Take 11 films with (001) faces. Their surface energy, ionisation energy, band gap and mean nearest-neighbour distance were worked out with PBE in Quantum ESPRESSO 7.5, and that is what the table shows.

<table>
<tr><th>crystal</th><th>crystal structure</th><th>film</th><th>surface energy (J/m²)</th><th>ionisation energy (eV)</th><th>band gap (eV)</th><th>mean nearest-neighbour distance (Å)</th></tr>
<tr><td>Hg(001)</td><td>bcc</td><td>5.7 Å</td><td>0.08</td><td>5.5</td><td>1.586</td><td>3.51</td></tr>
<tr><td>PbTe(001)</td><td>rock salt</td><td>9.8 Å</td><td>0.20</td><td>4.6</td><td>0.877</td><td>3.19</td></tr>
<tr><td>K3BrCl2(001)</td><td>Immm</td><td>13.8 Å</td><td>0.27</td><td>5.6</td><td>4.188</td><td>3.16</td></tr>
<tr><td>TlCl(001)</td><td>rock salt</td><td>16.3 Å</td><td>0.07</td><td>5.5</td><td>2.706</td><td>3.14</td></tr>
<tr><td>CsAgCl2(001)</td><td>Cmcm</td><td>8.7 Å</td><td>0.11</td><td>5.5</td><td>2.712</td><td>2.81</td></tr>
<tr><td>WSBr(001)</td><td>F-43m</td><td>10.1 Å</td><td>0.25</td><td>4.6</td><td>0.682</td><td>2.49</td></tr>
<tr><td>Sc2AlN3(001)</td><td>I4/mmm</td><td>13.1 Å</td><td>0.89</td><td>3.1</td><td>0.175</td><td>2.07</td></tr>
<tr><td>ScTaO4(001)</td><td>P2/c</td><td>10.3 Å</td><td>1.25</td><td>6.7</td><td>3.328</td><td>1.94</td></tr>
<tr><td>HfTiO4(001)</td><td>P2/c</td><td>5.1 Å</td><td>1.04</td><td>6.1</td><td>2.885</td><td>1.92</td></tr>
<tr><td>CaWO4(001)</td><td>I4_1/a</td><td>5.8 Å</td><td>0.38</td><td>7.5</td><td>4.291</td><td>1.89</td></tr>
<tr><td>TiO2(001)</td><td>P4_2/mnm</td><td>8.9 Å</td><td>0.98</td><td>6.4</td><td>2.506</td><td>1.81</td></tr>
</table>

Of all the crystals here, the ionisation energy is highest for CaWO4(001) (7.5 eV) and lowest for Sc2AlN3(001) (3.1 eV). The band gap and the ionisation energy go the same way on the whole, in that the larger the one, the higher the other, as a rule rather than without fail. An exception is K3BrCl2(001): its band gap is larger than that of TiO2(001) (4.188 eV against 2.506 eV), yet its ionisation energy is lower (5.6 eV against 6.4 eV). The 4 crystals that contain oxygen have a mean ionisation energy of 6.7 eV, while the others average 4.9 eV.